Below are calculated values of volume per atom and density for 13 crystals that contain phosphorus. The calculations used LDA in CP2K.

```
crystal            volume per atom (Å³)  density (g/cm³)
SnBi2P2I2 (R3m)                  27.915             7.24
In4SbAsP2 (R3m)                  27.676             5.38
In4SbAsP2 (P-42m)                27.668             5.39
Ga3In2As4P (R3m)                 23.835             5.36
Ga4InSbP4 (R3m)                  22.288             4.76
Al2TlP3 (I-4m2)                  21.939             4.43
Al2Ga5As5P2 (R3m)                21.508             4.63
YP (rock salt)                   21.365             4.66
Zn2PBr (P-6m2)                   21.052             4.76
Ag3SnP7 (P2_1/m)                 19.036             5.23
Al8P7N (R3m)                     18.704             2.48
Zn5CdP4 (P-42m)                  18.238             5.13
Al5BPN5 (P3m1)                   10.475             3.26
```

The density and the volume per atom tend to rise together. Some crystals do not follow this. Zn5CdP4 has a higher density than Al2TlP3, at 5.13 g/cm³ against 4.43 g/cm³. Yet its volume per atom is smaller, at 18.238 Å³ against 21.939 Å³. Density in g/cm³ is 1.6605 times the mean atomic mass in u, divided by the volume per atom in Å³. The density is highest for SnBi2P2I2, with 7.24 g/cm³. It is lowest for Al8P7N, with 2.48 g/cm³. The 4 crystals that contain aluminium have a mean density of 3.70 g/cm³. The others have a mean of 5.32 g/cm³. With LDA, calculated volumes are usually a little below measured ones. This makes the densities a little too high.